## Crystals that contain mercury: mean nearest-neighbour distance and density

Below are calculated mean nearest-neighbour distance and density for 7 crystals that contain mercury. The values come from SevenNet-l3i5 calculations run in SevenNet. No calculation is involved in the mean atomic mass. It is fixed by the formula.

| crystal | structure | mean nearest-neighbour distance (Å) | density (g/cm³) | mean atomic mass (u) |
|---|---|---|---|---|
| KHgF3 | cubic perovskite | 2.4867 | 5.08 | 59.3 |
| MgHgSe2 | R3m | 2.6445 | 5.48 | 95.7 |
| SrHgO2 | R-3m | 2.1394 | 6.29 | 80.1 |
| HgCdTe2 | P-4m2 | 2.8737 | 6.43 | 142.1 |
| GaHgSbTe | R3m | 2.7215 | 6.50 | 129.9 |
| Mg2HgO3 | Immm | 2.1253 | 7.04 | 49.5 |
| HgSe | zinc blende | 2.7179 | 7.51 | 139.8 |

The mean nearest-neighbour distance ranges from 2.1253 Å for Mg2HgO3 to 2.8737 Å for HgCdTe2. Crystals with a larger mean nearest-neighbour distance tend to have a higher mean atomic mass as well. KHgF3 has a larger mean nearest-neighbour distance than SrHgO2, 2.4867 Å against 2.1394 Å, but a lower mean atomic mass, 59.3 u against 80.1 u. This runs against the trend.